Calculated values only: effective electron mass and band gap of 8 crystals that contain aluminium, obtained with CP2K at the PBE+D4 level. The crystal structures were relaxed beforehand with PBE. Unlike the other columns, the mean atomic mass needs no calculation, only the formula.

| crystal | structure | electron mass (mₑ) | mean atomic mass (u) | band gap (eV) |
|---|---|---|---|---|
| Al2InSb3 | P3m1 | 0.04 | 89.0 | 0.5 |
| Al5Ga4In3As12 | P1 | 0.04 | 69.1 | 0.5 |
| Al4SbAs2P | Pmm2 | 0.24 | 51.3 | 0.8 |
| Al2Ga5InP8 | Cm | 0.14 | 47.8 | 1.2 |
| LaAlO3 | cubic perovskite | 0.44 | 42.8 | 3.3 |
| Al2Ga5InN8 | Cm | 0.18 | 39.3 | 1.6 |
| Al3GaIn2N6 | Cm | 0.19 | 38.7 | 1.5 |
| AlGa2InO6 | R3 | 0.23 | 37.7 | 2.3 |

Sorting by band gap puts the crystals roughly, but not strictly, in order of rising effective electron mass. Not every pair fits. Al2Ga5InN8 has 1.6 eV for the band gap and Al4SbAs2P has 0.8 eV, but the effective electron mass of Al2Ga5InN8 (0.18 mₑ) is smaller than that of Al4SbAs2P (0.24 mₑ).

Usually PBE+D4 gives band gaps below the measured ones.